## Crystals of space group I4/mmm that contain oxygen: band gaps

This table holds calculated band gaps for 13 crystals of space group I4/mmm that contain oxygen. The method was r2SCAN, and the program GPAW 26.7.0. Unlike the other columns, the mean atomic mass was not calculated but derived from the formula.

```
crystal,mean atomic mass (u),band gap (eV)
CrW2MoO12,44.2,0.000
Zn2SnO3,49.6,0.000
Ba2CuWO6,61.8,0.000
P2SeO2,34.6,0.000
As2SeO2,52.2,0.000
Sb2SeO2,70.9,0.255
Bi2SeO2,105.8,0.832
Nb2O5,38.0,1.454
Zr2TiO6,36.3,1.816
Sr2PbO4,63.8,1.884
KNaLa2Sn4O12,50.3,2.375
Zr2HfO6,50.8,3.960
Sr2HfO4,59.7,4.301
```

A nearly equal mean atomic mass (49.6 u for Zn2SnO3, 50.3 u for KNaLa2Sn4O12) does not bring an equal band gap here: the values are 0.000 eV and 2.375 eV. A plot of the band gap against the mean atomic mass for these crystals would show no clear trend.